The table holds 14 crystals that contain manganese. It lists their minimum optical phonon frequency and maximum zone-centre phonon frequency without LO shift. UPET was used to compute these with PET-OMat-S. The mean atomic mass does not come from the calculations. The formula fixes it.

| crystal | structure | min. optical phonon at Γ (cm⁻¹) | mean atomic mass (u) | max. phonon at Γ, no LO shift (cm⁻¹) |
|---|---|---|---|---|
| MnSO4 | Cmcm | 96 | 25.17 | 1163.3 |
| Sc2Mn2N3Cl3 | P-6m2 | -32 | 34.82 | 567.1 |
| MnCrSi2 | Pmn2_1 | 127 | 40.78 | 457.4 |
| NbMnC2 | Amm2 | 33 | 42.97 | 791.0 |
| Mn2Al | I4/mmm | 314 | 45.62 | 387.8 |
| Mn2ZnAl | P4/mmm | 162 | 50.56 | 311.5 |
| MnAl2Ag | P4/mmm | 76 | 54.19 | 304.9 |
| BaMn2PbO6 | P-6m2 | -64 | 55.04 | 642.5 |
| MnFe4Co3 | Im-3m | 168 | 56.89 | 314.0 |
| Mn4Ni5Pt | P4/mmm | 69 | 70.83 | 251.3 |
| Zr2VMn4W | R-3m | 149 | 79.62 | 266.0 |
| TiMnZnPb | Pmm2 | 62 | 93.85 | 207.5 |
| Mn2Co5Pt3 | P3m1 | 16 | 98.98 | 275.5 |
| Mn2GaAg4Pb | R-3m | 34 | 102.28 | 161.0 |

The mean atomic mass mostly falls as the maximum zone-centre phonon frequency without LO shift grows. A few crystals may break this pattern. An exception: BaMn2PbO6 has a maximum zone-centre phonon frequency without LO shift of 642.5 cm⁻¹, above the 387.8 cm⁻¹ of Mn2Al. Its mean atomic mass, 55.04 u, is higher than the 45.62 u of Mn2Al. Of all crystals here, MnSO4 has the highest maximum zone-centre phonon frequency without LO shift. Its value is 1163.3 cm⁻¹. The lowest maximum zone-centre phonon frequency without LO shift is that of Mn2GaAg4Pb, at 161.0 cm⁻¹.

In the phonon table, imaginary frequencies appear with a minus sign. Where one appears, the structure is not stable in this form.